Point defects in crystals that contain zirconium: change in volume per atom and distance to the site's neighbours

For 18 point defects in crystals that contain zirconium, the table gives change in volume per atom and distance to the site's neighbours as calculated with PET-OMAD-S in UPET 0.3.1.

| crystal | crystal structure | defect | change in volume (%) | mean distance to neighbours (Å) |
|---|---|---|---|---|
| ZrN | rock salt | 25% P | 14.428 | 2.3798 |
| ZrTi3NbN5 | I4mm | 20% S | 13.866 | 2.5629 |
| Zr2Al4C5 | R-3m | 25% Cd | 5.631 | 2.3146 |
| ZrHfN2 | P-6m2 | 4.17% P | 2.234 | 2.4240 |
| ZrHf3N4 | I4/mmm | 25% C | 1.880 | 2.2581 |
| Zr2Hf3N5 | Immm | 20% C | 1.584 | 2.2611 |
| ZrTiN2 | P3m1 | 16.7% C | 1.080 | 2.1481 |
| ZrTi2PtSi4 | Pm | Al-doped, cell of 32 atoms | 0.590 | 2.6728 |
| ZrHfTi2Si8 | Amm2 | Al-doped, cell of 36 atoms | 0.443 | 2.6670 |
| ZrHfGa3Au | R3m | Zn-doped, cell of 24 atoms | -0.285 | 2.5824 |
| ZrAs2 | Pnma | 12.5% Ge | -0.343 | 2.8381 |
| Zr5C2N3 | R-3m | 20% Hf | -0.641 | 2.2400 |
| Zr | hcp | Nb-doped, cell of 36 atoms | -0.708 | 3.1212 |
| Zr8C3N5 | Cmm2 | 6.25% Nb | -0.790 | 2.2676 |
| ZrRuAs | P-62m | Ta-doped, cell of 27 atoms | -0.795 | 3.0104 |
| Zr2AlN | P6_3/mmc | 25% Hf | -0.965 | 2.2083 |
| ZrV2 | cubic Laves | 12.5% Ti | -1.228 | 2.9837 |
| Zr2Hf2WC5 | R-3m | 20% N | -1.370 | 2.3032 |

No clear link between the change in volume per atom and the distance to the site's neighbours can be seen here.